For 14 crystals of three elements, we calculated the net spin moments per atom with r2SCAN+rVV10, using the unnamed plane-wave code. The results are collected in the table that follows. The crystal structures used here had been relaxed beforehand with a different method, r2SCAN. The mean atomic mass was not computed in the calculations but derived from the formula.

```
crystal          structure  mean atomic mass (u)  net moment per atom (μB)
MnCd3Te4              Pmm2                 112.8                      0.00
CsFeS2                Immm                  63.2                      0.00
FeSbO4               I-4m2                  40.3                      0.00
KFeSe2                C2/c                  63.2                      0.00
CsFeBr4             P4/mmm                  84.7                      0.00
LiCr3O8               Pnnm                  24.2                      0.25
NbCoCu                Imma                  71.8                      0.74
NaCrSe2               R-3m                  58.2                      0.75
SrFeO3    cubic perovskite                  38.3                      0.78
LaMnO3                R-3c                  48.4                      0.80
V2Mn2O7               C2/m                  29.4                      0.91
FeHO2               Pmn2_1                  22.2                      1.25
Co3Rh2Ir                Cm                  95.8                      1.38
Co3PtRh2                Cm                  96.3                      1.40
```

Among these crystals, no consistent link between the mean atomic mass and the net spin moment per atom stands out.